**Films that contain gallium: surface energy, band gap and density of states near the Fermi level**

I ran PBEsol calculations in GPAW for 12 films that contain gallium, and the table gives the resulting surface energy, band gap and density of states near the Fermi level.

| crystal | crystal structure | film | surface energy (J/m²) | band gap (eV) | DOS within 0.2 eV of the Fermi level (states/eV per atom) |
|---|---|---|---|---|---|
| Al4Ga(001) | C2/m | 12.1 Å | 1.0 | 0.00 | 0.33 |
| Li2GaPd(110) | F-43m | 10.6 Å | 1.0 | 0.00 | 0.35 |
| YGa3(111) | Cu3Au type | 12.2 Å | 1.1 | 0.00 | 0.36 |
| GaSb(100) | I-4m2 | 16.4 Å | 0.5 | 0.00 | 0.39 |
| Al5Ga(100) | C2/m | 6.0 Å | 1.1 | 0.00 | 0.42 |
| Ga5W2(100) | P4/mbm | 13.6 Å | 1.7 | 0.00 | 0.54 |
| GaPd2Sb(100) | Pmn2_1 | 5.6 Å | 1.2 | 0.00 | 0.55 |
| Al3Ga2(010) | Immm | 4.1 Å | 0.9 | 0.00 | 0.58 |
| TaAlGa2(100) | I-4m2 | 5.7 Å | 2.0 | 0.00 | 0.72 |
| TiGaNiRu(110) | P4mm | 4.3 Å | 1.8 | 0.00 | 0.76 |
| GaRu3(0001) | P6_3/mmc | 4.3 Å | 1.9 | 0.00 | 1.14 |
| GaFe3(0001) | P6_3/mmc | 4.1 Å | 2.1 | 0.00 | 1.22 |

GaSb(100) shows the lowest surface energy (0.5 J/m²), and GaFe3(0001) the highest (2.1 J/m²). Crystals with a higher surface energy tend to have a higher density of states near the Fermi level as well, although the trend is not strict. An exception is YGa3(111): its surface energy (1.1 J/m²) is higher than that of Al3Ga2(010) (0.9 J/m²), yet its density of states near the Fermi level (0.36 states/eV per atom) is lower than that of Al3Ga2(010) (0.58 states/eV per atom).